### Point defects in crystals that contain tin, calculated distance to the site's neighbours and change in volume per atom

VASP calculations with r2SCAN+rVV10 give the distance to the site's neighbours and change in volume per atom listed here for 10 point defects in crystals that contain tin.

| crystal | crystal structure | defect | mean distance to neighbours (Å) | change in volume (%) |
|---|---|---|---|---|
| ZrSnS4 | P3m1 | 25% Sb | 3.061 | 5.7 |
| SnSeS | P3m1 | 25% Al | 2.456 | -5.8 |
| SnSb4Se7 | P-3m1 | Br-doped, cell of 48 atoms | 3.108 | 1.2 |
| Si3Ge3Sn2 | Cm | 16.7% As | 2.598 | 1.4 |
| Ge4Sn | R3m | Sb-doped, cell of 30 atoms | 2.645 | 0.6 |
| SnO | P4/nmm | P-doped, cell of 32 atoms | 1.952 | -1.5 |
| Ge7SnSe8 | Cm | Bi-doped, cell of 32 atoms | 2.781 | 0.9 |
| SnS2 | CdI2 type | 11.1% Li | 2.604 | -5.5 |
| TaSnSe4 | P-3m1 | Sb-doped, cell of 24 atoms | 2.761 | 3.8 |
| SnCl2 | Pnma | 12.5% Bi | 3.142 | 3.5 |

Of all crystals here, SnCl2 with 12.5% Bi has the largest distance to the site's neighbours and P-doped SnO the smallest. Crystals with a larger distance to the site's neighbours mostly have a larger change in volume per atom as well. Compare Br-doped SnSb4Se7 and Sb-doped TaSnSe4: the distance to the site's neighbours is larger for Br-doped SnSb4Se7 (3.108 Å, against 2.761 Å), but the change in volume per atom is smaller (1.2 %, against 3.8 %). Sb-doped Ge4Sn and SnS2 with 11.1% Li have nearly the same distance to the site's neighbours, 2.645 Å and 2.604 Å, but their change in volume per atom differs clearly: 0.6 % against -5.5 %.